## Computed volume per atom, elastic constant C33 and Debye temperature of selected crystals of space group R-3m

Calculations with PBEsol in the unnamed plane-wave code supplied the volume per atom, elastic constant C33 and Debye temperature shown below for 18 crystals of space group R-3m.

| crystal | volume per atom (Å³) | C33 (GPa) | elastic Debye temperature (K) |
|---|---|---|---|
| SiC4 | 7.525 | 830.23 | 1499.8 |
| TiW2B6 | 8.564 | 414.41 | 683.5 |
| NiO | 8.740 | 287.07 | 532.2 |
| Si5PbN8 | 9.400 | 524.82 | 887.4 |
| ScVN2 | 9.552 | 522.33 | 926.5 |
| Zr3Ge3N8 | 11.800 | 372.25 | 519.0 |
| YGaN2 | 11.802 | 344.98 | 392.3 |
| ThB2C | 12.090 | 346.33 | 541.0 |
| InCu2N | 13.245 | 133.26 | 265.0 |
| Nb2Fe3Mo | 13.398 | 421.81 | 470.2 |
| Ta6Al7 | 15.893 | 316.38 | 409.1 |
| In4C3 | 16.711 | 166.75 | 365.8 |
| KBiO2 | 17.187 | 110.65 | 311.4 |
| InAgSe2 | 21.657 | 99.16 | 194.4 |
| Ge8Te4SeS3 | 22.588 | 96.49 | 322.9 |
| GaInSb2 | 25.260 | 69.01 | 172.1 |
| MgSn2Sb2 | 27.672 | 59.44 | 219.4 |
| Cs4TiGeCl12 | 29.510 | 21.09 | 144.3 |

As a rule, though not without exceptions, the crystals whose elastic constant C33 is higher also have the higher Debye temperature. The tendency does not hold for Nb2Fe3Mo and ThB2C. With an elastic constant C33 of 421.81 GPa, Nb2Fe3Mo exceeds ThB2C (346.33 GPa), while its Debye temperature of 470.2 K is lower than the 541.0 K of ThB2C. Another exception concerns YGaN2 and NiO. Of the two, YGaN2 has the higher elastic constant C33, 344.98 GPa as opposed to 287.07 GPa, whereas its Debye temperature is lower: 392.3 K for YGaN2 and 532.2 K for NiO. Of the crystals listed, SiC4 has the highest Debye temperature, at 1499.8 K, and Cs4TiGeCl12 the lowest, at 144.3 K.